Summary of surface energy and density of states near the Fermi level for films with (111) faces

All values in the table are calculated. They cover the surface energy and density of states near the Fermi level of 7 films with (111) faces and come from PBEsol runs in ABINIT 10.8.3.

```
crystal,crystal structure,film,surface energy (J/m²),DOS within 0.2 eV of the Fermi level (states/eV per atom)
Au(111),bcc,8.4 Å,1.223,0.38
Al(111),fcc,16.3 Å,1.019,0.43
Al2Pt(111),antifluorite,6.8 Å,1.347,0.44
Ta3Cu(111),Cu3Au type,9.3 Å,2.538,1.23
Sc3Al(111),Cu3Au type,5.1 Å,1.371,1.65
Rh(111),fcc,6.5 Å,2.422,1.65
W(111),bcc,3.6 Å,3.874,1.68
```

In most cases a crystal with a higher surface energy also has a higher density of states near the Fermi level. Compare Ta3Cu(111) and Sc3Al(111): 2.538 J/m² against 1.371 J/m² for the surface energy, but 1.23 states/eV per atom against 1.65 states/eV per atom for the density of states near the Fermi level, so the density of states near the Fermi level of Ta3Cu(111) is lower despite its higher surface energy. Of these crystals, W(111) has the highest surface energy, at 3.874 J/m², whilst Al(111) has the lowest surface energy, at 1.019 J/m².